### Calculated density, band gap and volume per atom for crystals of four elements

This record gives calculated density, band gap and volume per atom for 10 crystals of four elements. The calculations were run in VASP with SCAN. No calculation was needed for the mean atomic mass, which followed from the formula.

| crystal | density (g/cm³) | mean atomic mass (u) | band gap (eV) | volume per atom (Å³) |
|---|---|---|---|---|
| Ge2SeSO6 (Pm) | 3.68 | 35.2 | 3.15 | 15.9 |
| KNa3Te2O6 (P-3) | 3.96 | 38.3 | 3.84 | 16.0 |
| MgTiAl2O6 (P4/mmm) | 4.00 | 22.2 | 0.61 | 9.2 |
| YSc3AlN5 (Cm) | 4.60 | 32.1 | 0.80 | 11.6 |
| MgHgTeSe (Pmm2) | 5.86 | 107.9 | 0.67 | 30.6 |
| TiNbCN (Cm) | 6.60 | 41.7 | 0.00 | 10.5 |
| Sr2CrWO6 (P4/mmm) | 6.95 | 50.7 | 0.00 | 12.1 |
| TiAlCoAg (P4mm) | 7.16 | 60.4 | 0.00 | 14.0 |
| Zr2HfTiN2 (Amm2) | 8.13 | 72.8 | 0.00 | 14.9 |
| Zr2TiTaN2 (Amm2) | 8.46 | 73.2 | 0.00 | 14.4 |

The 4 crystals that contain oxygen had a mean band gap of 1.90 eV, the others one of 0.25 eV. A larger band gap mostly went together with a lower density. The trend did not hold for KNa3Te2O6 compared with Ge2SeSO6. Although KNa3Te2O6 had the larger band gap (3.84 eV versus 3.15 eV), its density (3.96 g/cm³) was higher than that of Ge2SeSO6 (3.68 g/cm³).